**Current results on formation energy, density and band gap for crystals that contain oxygen**

This report covers 14 crystals that contain oxygen. For each of them I calculated the formation energy, density and band gap with HSE06 in VASP 6.6.1, and the table gives the values.

```
crystal                    formation energy (eV/atom)  density (g/cm³)  band gap (eV)
PbGeO3 (cubic perovskite)                       -1.35             9.66           0.93
ZnSnO3 (R-3)                                    -1.60             6.72           3.37
SnSiO3 (R3m)                                    -1.76             6.45           1.84
MgCdO2 (R3m)                                    -1.83             4.98           2.18
AlAgO2 (P6_3/mmc)                               -2.07             6.28           2.91
KTaO2 (P6_3/mmc)                                -2.15             8.35           1.95
MgZnO2 (Pmc2_1)                                 -2.16             4.24           3.82
Ba8S7O (P-3m1)                                  -2.22             4.51           2.76
AlGa3O6 (R3)                                    -2.27             5.89           5.26
BaSrScBiO6 (R3)                                 -2.51             6.71           3.76
Ba2TaAsO6 (Fm-3m)                               -2.54             7.36           3.34
Ba2ZrSnO6 (Fm-3m)                               -2.91             6.72           5.96
Ba4ZrHfTi2O12 (I4/mmm)                          -3.38             6.75           3.33
Ba2HfTiO6 (Fm-3m)                               -3.42             7.39           4.00
```

Among these results, Ba2HfTiO6 has the lowest formation energy (-3.42 eV/atom) and PbGeO3 the highest formation energy (-1.35 eV/atom). I see a general tendency for a larger band gap to go with a lower formation energy. The trend does not hold for ZnSnO3 and KTaO2. Although the band gap of ZnSnO3 is larger (3.37 eV compared with 1.95 eV), its formation energy of -1.60 eV/atom is higher than the -2.15 eV/atom of KTaO2. MgZnO2 and Ba4ZrHfTi2O12 break the tendency as well. In my results MgZnO2 has the larger band gap, 3.82 eV against 3.33 eV for Ba4ZrHfTi2O12, while its formation energy of -2.16 eV/atom is higher than the -3.38 eV/atom I obtained for Ba4ZrHfTi2O12. The mean formation energy differs between the two groups, at -2.83 eV/atom for the 6 crystals that contain barium and -1.90 eV/atom for all others. The band gap of Ba2TaAsO6, 3.34 eV, is close to that of Ba4ZrHfTi2O12, 3.33 eV. The formation energy is not, since I get -2.54 eV/atom and -3.38 eV/atom.